Here we have 18 crystals that contain oxygen. For each one the table gives the maximum zone-centre phonon frequency without LO shift and minimum optical phonon frequency. These are calculated values, from PET-OMat-S runs in UPET.

| crystal | structure | max. phonon at Γ, no LO shift (cm⁻¹) | min. optical phonon at Γ (cm⁻¹) |
|---|---|---|---|
| LaYGa2O6 | P4/mmm | 757 | −235 |
| Li2NbBiO6 | Fm-3m | 837 | −228 |
| Ti2TaVO8 | Pmmm | 771 | −208 |
| MnPdO2 | R-3m | 539 | −203 |
| Al2SnPbO6 | P4/mmm | 809 | −189 |
| Sc2SnPbO6 | P4/mmm | 655 | −188 |
| NaInO2 | R-3m | 520 | −127 |
| La2NiSnO6 | P4/mmm | 773 | −97 |
| CrPbO4 | Cmmm | 656 | 26 |
| Hf4In2BO | P-3m1 | 559 | 41 |
| BiO2 | C2/c | 624 | 51 |
| Ba2TaRuO6 | P4/mmm | 689 | 92 |
| HfTi2NbO8 | C222 | 790 | 98 |
| HfV3O8 | P2/m | 783 | 103 |
| BaHfMn2O6 | R3 | 593 | 117 |
| CaMnO3 | R-3 | 630 | 195 |
| Li2CuO2 | Immm | 613 | 231 |
| AlBO3 | R-3c | 1218 | 244 |

Which crystal has the highest minimum optical phonon frequency? It is AlBO3, at 244 cm⁻¹. The lowest belongs to LaYGa2O6, at −235 cm⁻¹. Now compare minimum optical phonon frequency and maximum zone-centre phonon frequency without LO shift. In this table there is no clear relation between them. In this table, 3 crystals contain tin. Their mean minimum optical phonon frequency is −158 cm⁻¹. The remaining crystals average 13 cm⁻¹. Phonon frequencies should be real. Where the table shows a negative value, the frequency is in fact imaginary. That is the sign of a structure that is not stable in this form.